# Volume per atom, Poisson's ratio, Young's modulus and longitudinal speed of sound of crystals that contain lead

8 crystals that contain lead with their volume per atom, Poisson's ratio, Young's modulus and longitudinal speed of sound, calculated with PBEsol in GPAW 26.7.0.

| crystal | structure | volume per atom (Å³) | Poisson's ratio | Young's modulus (GPa) | longitudinal speed of sound (km/s) |
|---|---|---|---|---|---|
| CdPbSe2 | Pmn2_1 | 26.2 | 0.337 | 46 | 3.031 |
| Mg2SiPbP4 | I-4 | 23.4 | 0.316 | 70 | 5.223 |
| SrTi2PbO6 | Pmm2 | 12.2 | 0.255 | 187 | 5.842 |
| InCuPb2 | P4/mmm | 23.9 | 0.424 | 26 | 2.607 |
| Si3PbC4 | P3m1 | 12.1 | 0.210 | 312 | 7.813 |
| WPb2 | P6_222 | 21.5 | 0.340 | 107 | 3.273 |
| GePb | wurtzite | 31.3 | 0.296 | 53 | 3.073 |
| Pb4TeSe3 | Cmmm | 29.5 | 0.261 | 74 | 3.280 |

Volume per atom is largest for GePb (31.3 Å³) and smallest for Si3PbC4 (12.1 Å³). Mostly, a crystal with a larger volume per atom has a lower Young's modulus. An exception is GePb: its volume per atom is larger than that of InCuPb2 (31.3 Å³ against 23.9 Å³), yet its Young's modulus is higher (53 GPa against 26 GPa). For SrTi2PbO6 and Si3PbC4, volume per atom is nearly equal at 12.2 Å³ and 12.1 Å³, yet Young's modulus is 187 GPa and 312 GPa.